The minimum direct gap, effective hole mass and effective electron mass shown below were not measured but calculated, with PBEsol in Quantum ESPRESSO, for 8 crystals of four elements. The values of mean atomic mass are not outcomes of the calculations but follow from the formula of each crystal.

| crystal | structure | minimum direct gap (eV) | mean atomic mass (u) | hole mass (mₑ) | electron mass (mₑ) |
|---|---|---|---|---|---|
| Mg3ZnSi2O8 | R-3m | 3.67 | 23.0 | 1.375 | 0.358 |
| ScNbSi2O8 | I-4m2 | 3.16 | 26.8 | 2.450 | 1.878 |
| ZrBN2Cl | I-4m2 | 2.83 | 33.1 | 1.056 | 1.164 |
| SiGeP2O | Cc | 1.23 | 35.7 | 0.652 | 0.395 |
| YAl2InN4 | P3m1 | 1.30 | 39.2 | 0.475 | 0.214 |
| ScGaIn4N6 | Cm | 0.93 | 54.8 | 0.401 | 0.147 |
| AlGa2SbP2 | I-4m2 | 0.49 | 58.4 | 0.165 | 0.103 |
| BaSrCdO3 | Imm2 | 0.80 | 64.2 | 1.357 | 0.391 |

Of all the crystals listed, Mg3ZnSi2O8 has the largest minimum direct gap (3.67 eV) and AlGa2SbP2 the smallest (0.49 eV). There is a clear inverse trend between the minimum direct gap and the mean atomic mass. On the whole, the crystals with a larger minimum direct gap show a lower mean atomic mass. The comparison of YAl2InN4 with SiGeP2O goes against the trend. Although YAl2InN4 has the larger minimum direct gap of the two, 1.30 eV rather than 1.23 eV, its mean atomic mass is higher: 39.2 u against 35.7 u. It can also help to split the table into groups. The 3 crystals that contain silicon have a mean minimum direct gap of 2.69 eV, while the rest have a mean of 1.27 eV.